The change in volume per atom and distance to the site's neighbours of point defects in crystals that contain silicon

The values in the table below are the change in volume per atom and distance to the site's neighbours of 8 point defects in crystals that contain silicon, calculated with MACE-MPA-0 using MACE.

| crystal | crystal structure | defect | change in volume (%) | mean distance to neighbours (Å) |
|---|---|---|---|---|
| NiIrSi2 | Pmm2 | 16.7% Sn | 7.59 | 2.65 |
| SmMn2Si2 | I4/mmm | Sb-doped, cell of 25 atoms | 2.76 | 2.62 |
| Co3IrSi4 | R3 | 12.5% Ge | 1.61 | 2.64 |
| Pt2Ir2Si3Ge | Pm | 16.7% As | 1.48 | 2.66 |
| Si7Ge | Amm2 | Ga-doped, cell of 32 atoms | 0.34 | 2.39 |
| Si3Ge4C | P3m1 | Ga-doped, cell of 32 atoms | 0.14 | 2.37 |
| SiPbC2 | P3m1 | 6.25% N | -0.74 | 1.79 |
| SiGe4Sn3 | P-43m | 25% P | -2.90 | 2.56 |

The distance to the site's neighbours follows the change in volume per atom fairly well, in the sense that crystals whose change in volume per atom is larger mostly have a larger distance to the site's neighbours too. Sb-doped SmMn2Si2 and Pt2Ir2Si3Ge with 16.7% As go against the trend. With a change in volume per atom of 2.76 %, Sb-doped SmMn2Si2 lies above Pt2Ir2Si3Ge with 16.7% As at 1.48 %, while its distance to the site's neighbours is smaller, at 2.62 Å against 2.66 Å. The largest distance to the site's neighbours belongs to Pt2Ir2Si3Ge with 16.7% As and the smallest distance to the site's neighbours belongs to SiPbC2 with 6.25% N, with values of 2.66 Å and 1.79 Å. Among the crystals that contain iridium, of which there are 3, the mean distance to the site's neighbours comes to 2.65 Å. The other crystals have a mean of 2.35 Å.